For 14 crystals that contain boron, the density, formation energy and volume per atom were calculated with rVV10 using the unnamed code. The results are collected in the following table. Unlike the other columns, the mean atomic mass is not obtained from the calculations but from the composition.

| crystal | structure | density (g/cm³) | formation energy (eV/atom) | volume per atom (Å³) | mean atomic mass (u) |
|---|---|---|---|---|---|
| AlB5Sb6 | P-62m | 4.396 | 0.82 | 25.544 | 67.63 |
| AlBAs2 | Amm2 | 3.388 | 0.36 | 22.994 | 46.91 |
| GaB2As2P | Amm2 | 3.647 | 0.33 | 20.655 | 45.36 |
| B2SbN | C2/m | 4.896 | 0.14 | 13.344 | 39.35 |
| InBN2 | C2/m | 5.444 | −0.02 | 11.717 | 38.41 |
| InB5SbN5 | P3m1 | 5.294 | −0.11 | 9.428 | 30.06 |
| CoBN2 | P-6m2 | 3.587 | 0.12 | 11.313 | 24.44 |
| AlB5As2N4 | P3m1 | 3.513 | 0.10 | 11.300 | 23.91 |
| CrBN2 | P-6m2 | 2.866 | 0.06 | 13.157 | 22.71 |
| YAl2B3N6 | P-6m2 | 2.942 | 0.27 | 12.196 | 21.61 |
| BP | P-6m2 | 2.084 | −0.07 | 16.648 | 20.89 |
| Al4B4AsN7 | Pm | 2.673 | −0.78 | 12.586 | 20.26 |
| B6P5N | P-62m | 1.998 | −0.12 | 16.188 | 19.48 |
| B3P2N | Cmcm | 2.159 | −0.34 | 13.896 | 18.06 |

Crystals with a higher mean atomic mass tend to have a higher density as well. The tendency does not hold for AlBAs2 and InB5SbN5. Although the mean atomic mass of AlBAs2 is higher (46.91 u, compared with 30.06 u), its density of 3.388 g/cm³ is lower than the 5.294 g/cm³ of InB5SbN5. AlBAs2 has heavier atoms than InB5SbN5, yet it is less dense. The reason is the volume per atom, 22.994 Å³ for AlBAs2 and 9.428 Å³ for InB5SbN5, which outweighs the difference in mass. For the 3 entries that contain antimony, the density averages 4.862 g/cm³. The remaining entries average 3.118 g/cm³. InBN2 shows the highest density, 5.444 g/cm³, whereas B6P5N shows the lowest, 1.998 g/cm³.